**Single layers and their calculated ionisation energy, electron affinity and minimum direct gap**

The following table contains ionisation energy, electron affinity and minimum direct gap for 8 single layers. The values were calculated with VASP at the SCAN level. Structural relaxation was carried out in advance with PBE.

```
crystal   ionisation energy (eV)  electron affinity (eV)  minimum direct gap (eV)
MgZnCl4                    8.367                   3.228                      5.2
CdSiCl6                    7.980                   3.676                      4.3
CdSnCl6                    8.378                   4.969                      3.4
CdGeCl6                    8.149                   5.245                      2.9
Sc4Se3S3                   6.899                   5.027                      2.0
ZrPtS4                     6.373                   5.236                      1.4
SnSeS                      6.505                   5.324                      1.4
WMoTe4                     4.889                   3.724                      1.2
```

Among the crystals listed, MgZnCl4 has the largest minimum direct gap, at 5.2 eV, and WMoTe4 the smallest, at 1.2 eV. The ionisation energy is mostly higher where the minimum direct gap is larger.

An exception is formed by MgZnCl4 and CdSnCl6: the minimum direct gap of MgZnCl4 (5.2 eV) is larger than that of CdSnCl6 (3.4 eV), yet its ionisation energy (8.367 eV) is lower than that of CdSnCl6 (8.378 eV). For the 4 crystals that contain chlorine, the minimum direct gap averages 4.0 eV, whereas the remaining crystals average 1.5 eV.